The table below gives the formation energy and volume per atom of 14 crystals that contain selenium. I calculated all values with PET-OMat-S in UPET 0.3.1.

```json
[
  {"crystal": "Hg5TeSe2S2", "structure": "Imm2", "formation energy (eV/atom)": -0.1468, "volume per atom (Å³)": 30.393},
  {"crystal": "AlSnAsSe", "structure": "P4/mmm", "formation energy (eV/atom)": -0.2148, "volume per atom (Å³)": 22.895},
  {"crystal": "InAgSe2", "structure": "R-3m", "formation energy (eV/atom)": -0.3385, "volume per atom (Å³)": 23.032},
  {"crystal": "CdPb4Te4Se", "structure": "R3m", "formation energy (eV/atom)": -0.4076, "volume per atom (Å³)": 32.916},
  {"crystal": "Be6Te5Se", "structure": "Cm", "formation energy (eV/atom)": -0.4372, "volume per atom (Å³)": 21.794},
  {"crystal": "LiAlCo4Se8", "structure": "F-43m", "formation energy (eV/atom)": -0.4709, "volume per atom (Å³)": 19.006},
  {"crystal": "TaCu3Se4", "structure": "P-43m", "formation energy (eV/atom)": -0.5182, "volume per atom (Å³)": 23.331},
  {"crystal": "Zn7CdTe4Se2S2", "structure": "Pm", "formation energy (eV/atom)": -0.5565, "volume per atom (Å³)": 26.430},
  {"crystal": "Cd4TeSeS2", "structure": "P-4m2", "formation energy (eV/atom)": -0.5730, "volume per atom (Å³)": 29.453},
  {"crystal": "GaMo4Se8", "structure": "F-43m", "formation energy (eV/atom)": -0.6038, "volume per atom (Å³)": 20.878},
  {"crystal": "Mg4As2Se", "structure": "P-6m2", "formation energy (eV/atom)": -0.6112, "volume per atom (Å³)": 27.939},
  {"crystal": "Mg4Cu4Se3S5", "structure": "R3m", "formation energy (eV/atom)": -0.6768, "volume per atom (Å³)": 21.539},
  {"crystal": "NaLiTaNbSe6", "structure": "Cm", "formation energy (eV/atom)": -0.6982, "volume per atom (Å³)": 35.748},
  {"crystal": "KCrSe2", "structure": "R-3m", "formation energy (eV/atom)": -0.8287, "volume per atom (Å³)": 23.967}
]
```

At 35.748 Å³, the volume per atom of NaLiTaNbSe6 is the largest in the set. The smallest volume per atom belongs to LiAlCo4Se8, with 19.006 Å³. I find no clear connection between the volume per atom and the formation energy of these crystals. Taking the 3 crystals that contain cadmium as a group, I obtain a mean volume per atom of 29.600 Å³, against 24.593 Å³ for all other entries.